Crystals of space group Amm2: computed formation energy, mean nearest-neighbour distance and band gap

Listed below are the formation energy, mean nearest-neighbour distance and band gap of 15 crystals of space group Amm2. The values were calculated with SIESTA at the WC level. Mean atomic masses were obtained from the formulae rather than from the calculations.

| crystal | formation energy (eV/atom) | mean nearest-neighbour distance (Å) | band gap (eV) | mean atomic mass (u) |
|---|---|---|---|---|
| BaCaZr2O6 | -3.448 | 2.155 | 3.240 | 45.6 |
| Sr2ScNbO6 | -3.276 | 2.105 | 1.224 | 40.9 |
| BaZr2SnO6 | -3.047 | 2.144 | 3.123 | 53.4 |
| Ta3VO10 | -2.722 | 1.821 | 1.931 | 53.8 |
| TaNbV2O10 | -2.541 | 1.776 | 1.421 | 38.3 |
| VTlF8 | -2.392 | 1.916 | 1.497 | 40.7 |
| MgZn3O4 | -1.895 | 1.944 | 1.380 | 35.6 |
| KMg3ZnAsO3 | -1.567 | 2.111 | 0.993 | 33.4 |
| KYHf2Te6 | -0.732 | 2.913 | 0.000 | 125.1 |
| Ta3VS10 | -0.627 | 2.236 | 0.323 | 65.3 |
| CoPd5Ge3 | -0.441 | 2.451 | 0.000 | 89.9 |
| Pd5RuGe3 | -0.410 | 2.505 | 0.000 | 94.6 |
| Ta3VSe10 | -0.262 | 2.362 | 0.225 | 98.8 |
| AlGa7Au4 | -0.241 | 2.636 | 0.000 | 108.6 |
| Zn4AlGa7 | -0.001 | 2.584 | 0.000 | 64.7 |

A higher formation energy is generally accompanied by a smaller band gap, although the trend is not strict. An exception is provided by VTlF8 and Sr2ScNbO6: VTlF8 has the higher formation energy (-2.392 eV/atom against -3.276 eV/atom), yet its band gap is larger (1.497 eV against 1.224 eV). A similar exception is presented by Ta3VSe10 and KYHf2Te6. For Ta3VSe10, a higher formation energy was calculated (-0.262 eV/atom, compared with -0.732 eV/atom for KYHf2Te6), but the band gap obtained for Ta3VSe10 (0.225 eV) is larger than that of KYHf2Te6, which amounts to 0.000 eV.